Below are the electron affinity, minimum direct gap and ionisation energy of 8 films with (110) faces. All values were calculated with PBE+D3 in SIESTA 5.4.2. All structures used here had first been relaxed with PBEsol.

| crystal | crystal structure | film | electron affinity (eV) | minimum direct gap (eV) | ionisation energy (eV) |
|---|---|---|---|---|---|
| NaAgO(110) | I4/mmm | 19.9 Å | 2.36 | 1.5 | 3.799 |
| Rb2Se3(110) | Cmc2_1 | 12.5 Å | 2.63 | 1.0 | 3.615 |
| LuPO4(110) | I4_1/amd | 7.2 Å | 2.71 | 4.6 | 7.267 |
| Cs2InAgF6(110) | Fm-3m | 6.4 Å | 3.36 | 2.7 | 6.069 |
| CsSrCl3(110) | Cmcm | 12.4 Å | 1.48 | 5.0 | 6.461 |
| Ag3IBr2(110) | I4/mmm | 8.7 Å | 3.97 | 1.9 | 5.204 |
| MgZnO2(110) | P4/mmm | 8.5 Å | 2.95 | 2.8 | 4.481 |
| AlAs(110) | zinc blende | 10.0 Å | 4.46 | 1.3 | 5.231 |

The ionisation energy of LuPO4(110), 7.267 eV, is the highest value in the table, and that of Rb2Se3(110), 3.615 eV, is the lowest. The ionisation energy and the minimum direct gap tend to rise together: a higher ionisation energy usually goes with a larger minimum direct gap. AlAs(110) goes against this tendency: its ionisation energy is higher than that of MgZnO2(110) (5.231 eV against 4.481 eV), yet its minimum direct gap is smaller (1.3 eV against 2.8 eV).